The table lists work function, mean nearest-neighbour distance and density of states near the Fermi level for 12 films with (010) faces that contain germanium, calculated with PBEsol in VASP.

\begin{tabular}{lrrrrr}
\hline
crystal & crystal structure & film & work function (eV) & mean nearest-neighbour distance (Å) & DOS within 0.2 eV of the Fermi level (states/eV per atom) \\
\hline
Pt2SiGe(010) & P2\_1/m & 5.5 Å & 4.83 & 2.40 & 0.448 \\
Ti2SiGe(010) & Cmmm & 6.5 Å & 3.68 & 2.61 & 0.680 \\
GeC3N4(010) & – & 11 Å, Ge at the surface & 4.87 & 1.49 & 0.186 \\
CoNiSiGe(010) & P2\_1/m & 4.9 Å & 4.75 & 2.25 & 0.641 \\
PdIrGe2(010) & Pmc2\_1 & 6.2 Å & 4.46 & 2.44 & 0.317 \\
CoNiGe2(010) & Pmn2\_1 & 10.6 Å & 4.74 & 2.33 & 0.800 \\
PdPtSiGe(010) & P2\_1/m & 3.6 Å & 4.76 & 2.40 & 0.642 \\
Si2GeSnC2(010) & Cm & 5.2 Å & 5.01 & 1.98 & 0.400 \\
NiPdSiGe(010) & Pmc2\_1 & 17.8 Å & 4.33 & 2.36 & 0.403 \\
NiPtSiGe(010) & Pmc2\_1 & 11.8 Å & 4.78 & 2.34 & 0.489 \\
HfTiSiGe(010) & P2\_1/m & 7.4 Å & 3.84 & 2.53 & 0.655 \\
W3Si4Ge2(010) & Fmm2 & 6.9 Å & 4.40 & 2.54 & 0.711 \\
\hline
\end{tabular}

Crystals with a larger work function tend to have a smaller mean nearest-neighbour distance. Pt2SiGe(010) and CoNiGe2(010) do not follow this tendency. Pt2SiGe(010) has the larger work function (4.83 eV against 4.74 eV), but its mean nearest-neighbour distance is larger (2.40 Å against 2.33 Å). Likewise, PdIrGe2(010) has a larger work function than NiPdSiGe(010) (4.46 eV against 4.33 eV) and yet a mean nearest-neighbour distance that is larger (2.44 Å against 2.36 Å). The mean nearest-neighbour distance ranges from 1.49 Å for GeC3N4(010) to 2.61 Å for Ti2SiGe(010). The work function of Pt2SiGe(010) (4.83 eV) is close to that of GeC3N4(010) (4.87 eV), while their mean nearest-neighbour distances are 2.40 Å and 1.49 Å.